Lead-doped crystals compared by substitution energy and maximum atomic spin moment

The table collects PBE results from GPAW for the substitution energy and maximum atomic spin moment of 15 lead-doped crystals.

| crystal | crystal structure | defect | substitution energy (eV) | max. spin moment of an atom (μB) |
|---|---|---|---|---|
| KAlF4 | I-4m2 | Pb-doped, cell of 48 atoms | 4.5 | 0.24 |
| Ti2InFe4As | R-3m | Pb-doped, cell of 32 atoms | 1.2 | 0.15 |
| Fe6PdPt | P4/mmm | Pb-doped, cell of 32 atoms | 1.9 | 2.67 |
| TiFeO3 | R3c | Pb-doped, cell of 40 atoms | 5.8 | 3.59 |
| AlInP2 | R3m | Pb-doped, cell of 28 atoms | 1.6 | 0.10 |
| AlN | wurtzite | Pb-doped, −1.5% biaxial strain in the (0001) plane, cell of 36 atoms | 7.0 | 0.14 |
| AlInCu2O4 | C2/m | Pb-doped, cell of 32 atoms | 5.4 | 0.07 |
| InBN2 | P-4m2 | Pb-doped, cell of 32 atoms | 2.8 | 0.08 |
| Fe2BiSbO6 | R3 | Pb-doped, cell of 40 atoms | 1.6 | 3.74 |
| V3Al | Pm-3n | Pb-doped, cell of 32 atoms | 1.3 | 0.00 |
| YAgF4 | R-3m | Pb-doped, cell of 24 atoms | 8.0 | 0.18 |
| AlFeBi2O6 | R3 | Pb-doped, cell of 30 atoms | 1.0 | 3.92 |
| Li2BrCl | P4/mmm | Pb-doped, cell of 32 atoms | 3.7 | 0.21 |
| K2NaCl3 | P-3m1 | Pb-doped, cell of 24 atoms | 3.3 | 0.19 |
| VCo2Sn | Heusler | Pb-doped, cell of 32 atoms | 1.4 | 1.06 |

Of all crystals listed, Pb-doped AlFeBi2O6 shows the largest maximum atomic spin moment, at 3.92 μB, while Pb-doped V3Al shows the smallest, at 0.00 μB. We find no clear connection between the maximum atomic spin moment and the substitution energy of these crystals. For the 5 crystals that contain iron, we find a mean maximum atomic spin moment of 2.81 μB. The remaining crystals average 0.23 μB. We consider neutral defects only, and the energies assume atoms exchanged with the pure elements.